Calculated band gap and maximum atomic spin moment of crystals that contain oxygen

The table lists the band gap and maximum atomic spin moment of 12 crystals that contain oxygen, calculated with HSE03 in the unnamed code. These calculations start from structures relaxed with PBEsol. Mean atomic masses follow from the composition and are not outputs of the calculations.

| crystal | band gap (eV) | mean atomic mass (u) | max. spin moment of an atom (μB) |
|---|---|---|---|
| CrBO3 (R-3c) | 4.00 | 22.2 | 2.49 |
| TiNbO4 (P-4m2) | 0.00 | 34.1 | 0.57 |
| NbRuO4 (I-4m2) | 0.00 | 43.0 | 0.63 |
| Nb2VWO8 (Cmm2) | 0.00 | 45.7 | 1.48 |
| Sr3Ru2SnO9 (P4/mmm) | 0.00 | 48.5 | 1.10 |
| TiTaO4 (Cmmm) | 0.00 | 48.8 | 0.44 |
| InCuSn2O6 (Pmm2) | 0.00 | 51.2 | 0.07 |
| Hf2VO6 (P-3m1) | 0.00 | 56.0 | 0.97 |
| PrO2 (fluorite) | 0.00 | 57.6 | 1.28 |
| TaRuO4 (Cmmm) | 0.00 | 57.7 | 0.64 |
| CrBiO3 (R32) | 1.93 | 61.8 | 2.48 |
| Ru2SnPb3O9 (P4/mmm) | 0.00 | 72.4 | 1.08 |

A larger maximum atomic spin moment mostly goes with a larger band gap. CrBO3 and CrBiO3 have nearly the same maximum atomic spin moment (2.49 μB and 2.48 μB) but clearly different band gaps (4.00 eV and 1.93 eV).